Calculations with HSE06@PBE in GPAW gave the minimum direct gaps of the 11 crystals of space group P2_1/m that contain sulfur shown below. The crystal structures were relaxed beforehand with PBE+D3(BJ). Mean atomic masses are taken from the formulas, not from the calculations.

| crystal | minimum direct gap (eV) | mean atomic mass (u) |
|---|---|---|
| AuSO3 | 1.3 | 55 |
| Mo2Se3S | 1.6 | 77 |
| HfS3 | 2.0 | 69 |
| ZrHfS4 | 1.8 | 66 |
| SbSI | 2.1 | 94 |
| BiSbS3 | 0.9 | 85 |
| Al2SeS | 2.4 | 41 |
| In2SeS | 1.8 | 85 |
| Mo2SeS3 | 1.8 | 61 |
| Ga2SeS | 2.2 | 63 |
| ZrSeS | 1.4 | 67 |

At the two ends of the range in minimum direct gap stand Al2SeS, with 2.4 eV, and BiSbS3, with 0.9 eV. The data give no clear trend of mean atomic mass with minimum direct gap. The series Al2SeS 2.4 eV, Ga2SeS 2.2 eV, In2SeS 1.8 eV shows a steady decline in minimum direct gap down the group.